The table below gives the distance to the site's neighbours, change in volume per atom and density of states near the Fermi level of 9 copper-doped crystals, all calculated with r2SCAN in the unnamed plane-wave code.

```
crystal   crystal structure                      defect  mean distance to neighbours (Å)  change in volume (%)  DOS within 0.4 eV of the Fermi level (states/eV per atom)
Ir3Mo              P6_3/mmc  Cu-doped, cell of 24 atoms                           2.7201                 -0.49                                                      0.621
Ir3W               P6_3/mmc  Cu-doped, cell of 24 atoms                           2.7226                 -0.50                                                      0.549
CoNi3Si8               Cmmm  Cu-doped, cell of 24 atoms                           2.3819                  1.64                                                      0.224
AuPt                WC type  Cu-doped, cell of 36 atoms                           2.8014                 -0.88                                                      0.511
FeNi                 P4/mmm  Cu-doped, cell of 32 atoms                           2.5020                 -0.02                                                      0.620
W                       bcc  Cu-doped, cell of 32 atoms                           2.7448                 -0.60                                                      0.428
AlPt3                P4/mbm  Cu-doped, cell of 32 atoms                           2.7855                 -0.66                                                      0.466
PtMo3                 Pm-3n  Cu-doped, cell of 32 atoms                           2.7353                 -0.69                                                      0.919
Al3Ni2                P-3m1  Cu-doped, cell of 45 atoms                           2.5630                  0.37                                                      0.246
```

- The change in volume per atom and the distance to the site's neighbours broadly move in opposite directions: where the former is larger, the latter is usually smaller.
- Compared with Cu-doped PtMo3, Cu-doped W has the larger change in volume per atom (-0.60 % against -0.69 %) and yet the larger distance to the site's neighbours (2.7448 Å against 2.7353 Å).
- Splitting the table gives a mean change in volume per atom of 0.66 % for the 3 crystals that contain nickel and of -0.64 % for all others.
- The change in volume per atom ranges from -0.88 % for Cu-doped AuPt to 1.64 % for Cu-doped CoNi3Si8.